For 10 crystals that contain oxygen I give here the densities of states near the Fermi level. The values come from my own calculations with AM05, run in Quantum ESPRESSO 7.5. Before these calculations I relaxed the crystal structures with a different method, PBE. The mean atomic mass in the table is not a result of the calculations. It follows directly from the formula.

| crystal | DOS within 0.2 eV of the Fermi level (states/eV per atom) | mean atomic mass (u) |
|---|---|---|
| HfPdO3 (R-3) | 1.053 | 66.6 |
| LiTiO2 (P4/mmm) | 0.287 | 21.7 |
| RuWO4 (Cmmm) | 0.500 | 58.2 |
| NbInS2O2 (Cmmm) | 0.261 | 50.6 |
| LuCoNiO4 (R3m) | 0.620 | 50.9 |
| Sr2FeNiO6 (P4/mmm) | 0.603 | 38.6 |
| AgAuO (half-Heusler) | 0.995 | 106.9 |
| VInS2O2 (Cmmm) | 0.316 | 43.6 |
| HfNbO4 (P-4m2) | 0.647 | 55.9 |
| NbGeO3 (Amm2) | 0.362 | 42.7 |

A higher mean atomic mass mostly goes with a higher density of states near the Fermi level in this table. NbInS2O2 has a higher mean atomic mass than Sr2FeNiO6 (50.6 u against 38.6 u), yet its density of states near the Fermi level is lower: 0.261 states/eV per atom against 0.603 states/eV per atom. NbInS2O2 and LuCoNiO4 have nearly the same mean atomic mass, 50.6 u and 50.9 u, but clearly different densities of states near the Fermi level: 0.261 states/eV per atom and 0.620 states/eV per atom. No crystal here exceeds the density of states near the Fermi level of HfPdO3, which is 1.053 states/eV per atom, and none falls below that of NbInS2O2, which is 0.261 states/eV per atom.